Sheets that contain iodine: electron affinity, ionisation energy and minimum direct gap

This table collects calculated values for 11 sheets that contain iodine. The properties shown are electron affinity, ionisation energy and minimum direct gap, and every value comes from HSE06@PBE calculations in GPAW. The crystal structures used here were relaxed beforehand with a different method, PBE.

```
crystal  electron affinity (eV)  ionisation energy (eV)  minimum direct gap (eV)
IO3                         5.9                    9.32                    3.424
CdI2                        3.6                    7.00                    3.540
InAgI2                      3.2                    5.94                    2.869
SnPbI4                      3.7                    6.50                    3.176
HfIN                        3.6                    5.56                    3.026
LaBiI6                      3.0                    7.26                    4.412
PbI2                        3.7                    6.94                    3.544
InI                         2.6                    5.28                    2.723
LuBiI6                      3.3                    7.12                    3.853
Ge2IN                       4.1                    5.50                    1.518
YBiI6                       3.3                    7.14                    3.872
```

In this table, the electron affinity and the minimum direct gap do not seem to be related in any clear way. Of all the crystals in the table, IO3 has the largest electron affinity, at 5.9 eV, and InI has the smallest electron affinity, at 2.6 eV.